Calculations with PBE in GPAW supply the band gaps of the 8 crystals of four elements gathered in the following table. The crystal structures had been relaxed with r2SCAN before these calculations. The mean atomic mass is given by the chemical formula alone and was not calculated.

```
crystal             band gap (eV)  mean atomic mass (u)
ZrNbPb2O6 (P4mm)             0.00                  69.5
Sc2GeTe3Se (Imm2)            0.24                  89.2
HfVCN (R3m)                  0.00                  63.9
Sr2ZrHfO6 (P4mm)             3.55                  54.1
Ti3WSi2Ge2 (Pmm2)            0.00                  66.1
PbSbAsO6 (P312)              2.15                  55.5
ZrHf2TiSi4 (Pm)              0.00                  76.1
ScAlTl2F8 (I4/mmm)           4.32                  52.7
```

As a rule, the mean atomic mass tends to be lower where the band gap is larger. An exception appears with Sc2GeTe3Se and HfVCN. Although Sc2GeTe3Se has the larger band gap (0.24 eV against 0.00 eV), its mean atomic mass of 89.2 u is higher than the 63.9 u of HfVCN.

Calculations of this kind do not show whether all of these crystals can be made, and some of them exist only on paper.